# Point defects in crystals that contain caesium: maximum shift of a host atom and maximum atomic spin moment

Using PBEsol in GPAW, we calculated the maximum shift of a host atom and maximum atomic spin moment of 14 point defects in crystals that contain caesium, and the results are listed below.

```
crystal,crystal structure,defect,max. shift of a host atom (Å),max. spin moment of an atom (μB)
Cs6BrCl5,Cmmm,"Cl vacancy (site 1 of 3), cell of 23 atoms",0.028,0.0
Cs2HF,R-3m,"H vacancy, cell of 27 atoms",0.103,0.0
CsRb3H4,Pm-3m,"H vacancy (next to 2 Cs and 4 Rb), cell of 31 atoms",0.136,0.0
CsRbSnI6,F-43m,"Rb vacancy, cell of 35 atoms",0.080,0.0
CsCaH3,cubic perovskite,"H vacancy, cell of 39 atoms",0.043,0.0
CsK3IBr3,Pm-3m,"K vacancy, cell of 31 atoms",0.272,0.1
CsBr,CsCl type,"Li interstitial, cell of 33 atoms",0.522,0.1
CsF,rock salt,"F interstitial, cell of 33 atoms",0.290,0.2
CsCl,rock salt,"Cl interstitial, cell of 33 atoms",0.218,0.2
CsBC7,Amm2,"B vacancy, cell of 35 atoms",0.165,0.2
CsGaS2,C2/c,"Ga vacancy, cell of 31 atoms",1.065,0.2
Cs2SnI3Cl3,R3m,"Sn vacancy, cell of 35 atoms",0.998,0.5
Cs2PtF6,Fm-3m,"F vacancy, cell of 35 atoms",0.159,0.6
CsKMnH6,F-43m,"K vacancy, cell of 35 atoms",0.412,2.6
```

The table spans maximum shift of a host atom values from 0.028 Å for the Cl vacancy in Cs6BrCl5 up to 1.065 Å for the Ga vacancy in CsGaS2. On the whole, maximum shift of a host atom and maximum atomic spin moment go together here: where the maximum shift of a host atom is larger, the maximum atomic spin moment is usually larger too. Exceptions exist. For the Li interstitial in CsBr, the maximum shift of a host atom is 0.522 Å and the maximum atomic spin moment 0.1 μB, for the F vacancy in Cs2PtF6 they are 0.159 Å and 0.6 μB, so the maximum shift of a host atom of the Li interstitial in CsBr is larger while its maximum atomic spin moment is smaller.